The table below lists the density of states near the Fermi level and outward shift of the neighbours of 15 point defects in crystals that contain nitrogen, calculated with PBE in VASP.

| crystal | crystal structure | defect | DOS within 0.4 eV of the Fermi level (states/eV per atom) | mean outward shift of neighbours (Å) |
|---|---|---|---|---|
| Al5GaAs2N4 | P3m1 | N vacancy (site 3 of 4), cell of 35 atoms | 0.2 | -0.216 |
| Al3GaPN3 | P3m1 | Al-on-Ga antisite, cell of 32 atoms | 0.1 | -0.057 |
| Al2Ga2AsN3 | P3m1 | Ga-on-As antisite, cell of 32 atoms | 0.1 | -0.042 |
| ZrHfTiN3 | P3m1 | Ti-on-Hf antisite, cell of 24 atoms | 0.4 | -0.017 |
| HfTi3CN3 | P4/mmm | Hf-on-Ti antisite (next to 6 N), cell of 32 atoms | 0.4 | 0.024 |
| HfTi6N7 | C2/m | Hf-on-Ti antisite (site 2 of 3), cell of 28 atoms | 0.4 | 0.036 |
| Zr3Ti2N5 | R-3m | N vacancy (site 1 of 3), cell of 39 atoms | 0.4 | 0.069 |
| Ti3Ta3C4N2 | P4mm | N vacancy (next to 2 Ta and 4 Ti), cell of 47 atoms | 0.4 | 0.083 |
| HfTi4N5 | I4/m | N vacancy (next to 1 Hf and 5 Ti), cell of 29 atoms | 0.5 | 0.083 |
| ZrHf3C3N | Pmmm | C vacancy (next to 4 Hf and 2 Zr), cell of 31 atoms | 0.2 | 0.084 |
| TaNbN2 | Cm | Nb vacancy (6-fold site), cell of 23 atoms | 0.2 | 0.087 |
| Ta4Nb2CN5 | Pm | Nb vacancy (6-fold site), cell of 23 atoms | 0.3 | 0.109 |
| ZrN | NiAs type | Zr vacancy, cell of 35 atoms | 0.3 | 0.109 |
| Hf3CN2 | I4/mmm | Hf vacancy (next to 1 C and 5 N), cell of 29 atoms | 0.2 | 0.123 |
| Al3PN2 | P3m1 | P-on-Al antisite (next to 3 N), cell of 24 atoms | 0.2 | 0.127 |

For these crystals, knowing the density of states near the Fermi level tells you little about the outward shift of the neighbours. For the 3 entries that contain gallium, the outward shift of the neighbours averages -0.105 Å. The remaining entries average 0.076 Å.